The maximum zone-centre phonon frequency without LO shift, minimum optical phonon frequency and formation energy of crystals that contain ruthenium

I ran MACE-MPA-0 calculations in MACE 0.3.16 for 8 crystals that contain ruthenium, and the table gives the maximum zone-centre phonon frequency without LO shift, minimum optical phonon frequency and formation energy that came out of them.

```
crystal    structure  max. phonon at Γ, no LO shift (cm⁻¹)  min. optical phonon at Γ (cm⁻¹)  formation energy (eV/atom)
AlCu2Ru       P4/mmm                                   259                              150                        0.03
Al3NiCuRu       P3m1                                   334                              115                       -0.54
CoNiRuSi6       Imm2                                   372                               95                       -0.40
AlRuBi2O6        R-3                                   578                               87                       -1.61
Ba2HfRuO6     P4/mmm                                   645                               86                       -2.70
Co3Ru2Mo        P3m1                                   232                               69                        0.16
Ta5Nb2Ru7     P4/mmm                                   174                               20                       -0.29
RuSnPb2O6       Pmm2                                   688                              -40                       -1.27
```

The minimum optical phonon frequency ranges from -40 cm⁻¹ for RuSnPb2O6 to 150 cm⁻¹ for AlCu2Ru. If I sort the crystals by maximum zone-centre phonon frequency without LO shift, the minimum optical phonon frequencies show no clear pattern along the list. If I take the 3 crystals that contain aluminium, their minimum optical phonon frequencies average 117 cm⁻¹. For the rest of the table the average is 46 cm⁻¹.

In the table below I list a negative frequency wherever the calculation gave an imaginary one. An imaginary frequency means that the structure is not stable in this form.